For this report I calculated the elastic constant C12 and minimum optical phonon frequency of 15 crystals of space group P4/mmm with PET-MAD-S 1.6, using UPET, and the results are collected in the table.

```
crystal,C12 (GPa),min. optical phonon at Γ (cm⁻¹)
LiCdAg2,58,88.8
BaSrCl4,31,73.0
LaH2F,5,70.7
CaMg2Pb,40,65.3
Al5RhW2,154,59.0
RbLiAu2,23,44.6
Tl2IBr,8,16.1
RbBr2Cl,10,-25.6
Cs5ICl4,6,-32.1
Rb5ICl4,8,-41.5
K5ICl4,12,-48.7
HfNbGe2,173,-53.1
NaCuBr2,31,-82.6
V2PC,220,-187.3
MoTe2O9,5,-354.8
```

As far as this table shows, the minimum optical phonon frequency does not follow the elastic constant C12 in any obvious way. I have listed imaginary phonon frequencies as negative numbers in the table. Wherever one appears, the structure is not stable in this form.